Below are the change in volume per atom, distance to the site's neighbours and gap between filled and empty levels of 13 point defects in crystals that contain phosphorus. All values come from HISS calculations run in the unnamed plane-wave code.

```json
[
  {"crystal": "AlGaPN", "crystal structure": "Pmn2_1", "defect": "12.5% Mn", "change in volume (%)": -0.28, "mean distance to neighbours (Å)": 2.02, "gap between filled and empty levels (eV)": 0.52},
  {"crystal": "Na3InP2O8", "crystal structure": "C2/m", "defect": "Se-doped, cell of 42 atoms", "change in volume (%)": 4.82, "mean distance to neighbours (Å)": 2.16, "gap between filled and empty levels (eV)": 5.45},
  {"crystal": "Ga3B4P7", "crystal structure": "I-4m2", "defect": "12.5% Al", "change in volume (%)": 4.27, "mean distance to neighbours (Å)": 2.29, "gap between filled and empty levels (eV)": 1.43},
  {"crystal": "Mg2InPN4", "crystal structure": "Pmn2_1", "defect": "Hg-doped, cell of 64 atoms", "change in volume (%)": 0.60, "mean distance to neighbours (Å)": 2.31, "gap between filled and empty levels (eV)": 1.82},
  {"crystal": "Cu3PSe4", "crystal structure": "I-42m", "defect": "As-doped, cell of 32 atoms", "change in volume (%)": 0.98, "mean distance to neighbours (Å)": 2.34, "gap between filled and empty levels (eV)": 1.40},
  {"crystal": "Ga7SbAs3P3", "crystal structure": "Imm2", "defect": "Fe-doped, cell of 28 atoms", "change in volume (%)": 0.36, "mean distance to neighbours (Å)": 2.42, "gap between filled and empty levels (eV)": 0.65},
  {"crystal": "In4CdP4S", "crystal structure": "R3m", "defect": "Ge-doped, cell of 40 atoms", "change in volume (%)": -0.52, "mean distance to neighbours (Å)": 2.42, "gap between filled and empty levels (eV)": 0.00},
  {"crystal": "Ca3Zn2Cu2P4", "crystal structure": "P-3m1", "defect": "Sb-doped, cell of 33 atoms", "change in volume (%)": 2.73, "mean distance to neighbours (Å)": 2.52, "gap between filled and empty levels (eV)": 0.82},
  {"crystal": "In7As4P3", "crystal structure": "R3", "defect": "Si-doped, cell of 28 atoms", "change in volume (%)": 0.65, "mean distance to neighbours (Å)": 2.56, "gap between filled and empty levels (eV)": 0.00},
  {"crystal": "MgSnAsP", "crystal structure": "I2_12_12_1", "defect": "Ge-doped, cell of 32 atoms", "change in volume (%)": 0.52, "mean distance to neighbours (Å)": 2.66, "gap between filled and empty levels (eV)": 0.85},
  {"crystal": "GaP", "crystal structure": "zinc blende", "defect": "25% Na", "change in volume (%)": 4.32, "mean distance to neighbours (Å)": 2.76, "gap between filled and empty levels (eV)": 1.72},
  {"crystal": "CdSiP2", "crystal structure": "I-42d", "defect": "Pb-doped, cell of 40 atoms", "change in volume (%)": 1.53, "mean distance to neighbours (Å)": 2.78, "gap between filled and empty levels (eV)": 0.85},
  {"crystal": "AlP", "crystal structure": "zinc blende", "defect": "12.5% Br", "change in volume (%)": 3.92, "mean distance to neighbours (Å)": 2.96, "gap between filled and empty levels (eV)": 1.52}
]
```

At 4.82 %, the change in volume per atom of Se-doped Na3InP2O8 is the largest in the set, while Ge-doped In4CdP4S comes lowest with -0.52 %. Where the gap between filled and empty levels is larger, the change in volume per atom is usually larger too. For Hg-doped Mg2InPN4 and Sb-doped Ca3Zn2Cu2P4, things go the other way: Hg-doped Mg2InPN4 leads in gap between filled and empty levels with 1.82 eV against 0.82 eV, but its change in volume per atom is smaller, at 0.60 % compared with 2.73 %. In the comparison of Fe-doped Ga7SbAs3P3 with Si-doped In7As4P3, we found a further exception. Here Fe-doped Ga7SbAs3P3 has the larger gap between filled and empty levels (0.65 eV versus 0.00 eV for Si-doped In7As4P3), and still its change in volume per atom is smaller (0.36 % versus 0.65 %). Averaged over the 3 crystals that contain arsenic, the change in volume per atom is 0.51 %, compared with 2.24 % for all others.